# Films with (001) faces that contain bromine, with calculated minimum direct gap and electron affinity

Here you will find 6 films with (001) faces that contain bromine, each with its minimum direct gap and electron affinity. None of these values are measured. They come from HSE06@PBE calculations run in GPAW. The structures used here are not relaxed with the same method. They were relaxed earlier with PBEsol.

| crystal | crystal structure | film | minimum direct gap (eV) | electron affinity (eV) |
|---|---|---|---|---|
| Li3Ag2Br5(001) | – | 14 Å, Ag at the surface | 4.298 | 3.382 |
| KBrO4(001) | I4_1/a | 13.0 Å | 5.196 | 3.800 |
| CsSrBr3(001) | Pnma | 8.1 Å | 5.297 | 1.918 |
| NaBr(001) | rock salt | 11.9 Å | 5.408 | 1.822 |
| Na5Br2Cl3(001) | C2/m | 12.8 Å | 5.676 | 1.788 |
| LiBr(001) | – | 14 Å, Li at the surface | 6.099 | 1.301 |

KBrO4(001) has the largest electron affinity in the table, at 3.800 eV. The smallest electron affinity belongs to LiBr(001), at 1.301 eV. Across the table, a larger minimum direct gap tends to go with a smaller electron affinity. KBrO4(001) and Li3Ag2Br5(001) go against this tendency. KBrO4(001) has the larger minimum direct gap of the two (5.196 eV against 4.298 eV), yet its electron affinity (3.800 eV) is larger than that of Li3Ag2Br5(001) (3.382 eV).